Comparison of crystals of space group C2/c by calculated volume per atom, minimum optical phonon frequency and density

The table collects the calculated volume per atom, minimum optical phonon frequency and density of 6 crystals of space group C2/c, obtained with PBE as implemented in Quantum ESPRESSO 7.5. The mean atomic mass is not a result of the calculations but follows directly from the chemical formula.

```
crystal,volume per atom (Å³),min. optical phonon at Γ (cm⁻¹),mean atomic mass (u),density (g/cm³)
SiSn,27.4,57.7,73.4,4.441
K2CO3,16.4,61.4,23.0,2.339
MgSiO3,11.2,116.2,20.1,2.982
SiO2,15.5,56.5,20.0,2.145
NaMgBO3,10.3,63.5,17.7,2.849
Na4B2O5,11.9,77.2,17.6,2.457
```

In most cases, the volume per atom is smaller where the minimum optical phonon frequency is higher. The tendency does not hold for SiSn and SiO2. With a minimum optical phonon frequency of 57.7 cm⁻¹, SiSn exceeds SiO2 (56.5 cm⁻¹), but its volume per atom, 27.4 Å³, is larger than that of SiO2, 15.5 Å³.